**A comparison of change in volume per atom, distance to the site's neighbours and maximum gap near the Fermi level across point defects in crystals that contain lead**

This table summarizes calculated values of change in volume per atom, distance to the site's neighbours and maximum gap near the Fermi level for 9 point defects in crystals that contain lead. Each value comes from r2SCAN, as implemented in the unnamed code.

```
crystal      crystal structure                      defect  change in volume (%)  mean distance to neighbours (Å)  max. gap near the Fermi level (eV)
PbSe                 rock salt                     3.7% Na                  -1.1                            3.075                                 0.8
BaSn2PbO6                 Amm2                     8.33% F                   5.2                            2.280                                 1.2
Sn3Pb3Se5S                P3m1  Sb-doped, cell of 48 atoms                   0.2                            2.909                                 0.3
Pb3SeS2                 I4/mmm   P-doped, cell of 30 atoms                  -0.7                            2.921                                 0.6
PbO2                      Pa-3                      25% Ge                  -9.1                            1.929                                 1.6
Pb4TeS3                   Amm2   I-doped, cell of 32 atoms                   1.8                            3.322                                 0.8
Pb3O4                     Pbam  As-doped, cell of 28 atoms                  -3.0                            1.881                                 0.3
CdPbSeS                    R3m  In-doped, cell of 28 atoms                  -0.6                            2.721                                 0.7
Sn2Pb4Te5Se               P3m1  Ag-doped, cell of 36 atoms                  -2.6                            3.119                                 0.8
```

There is no evident connection here between the maximum gap near the Fermi level and the distance to the site's neighbours. The 3 crystals that contain oxygen have a mean maximum gap near the Fermi level of 1.0 eV, compared with 0.7 eV for the rest.